# Crystals of space group Pnc2 that contain oxygen: lattice parameter b and volume per atom

The following table collects lattice parameter b and volume per atom for 6 crystals of space group Pnc2 that contain oxygen. These are calculated values, obtained with rigid-ion Morse using LAMMPS.

```
crystal   b (Å)  volume per atom (Å³)
ZrSnO4   4.8284                  12.3
TiGeO4   4.4910                   9.9
SnSiO4   4.6551                  10.5
GeSnO4   4.6247                  10.6
TiSnO4   4.6803                  11.1
ZrTiO4   4.7587                  11.6
```

There is a tendency in the table for the lattice parameter b to be larger where the volume per atom is larger. An exception is GeSnO4. Its volume per atom (10.6 Å³) is larger than that of SnSiO4 (10.5 Å³), while its lattice parameter b (4.6247 Å) is smaller than that of SnSiO4 (4.6551 Å).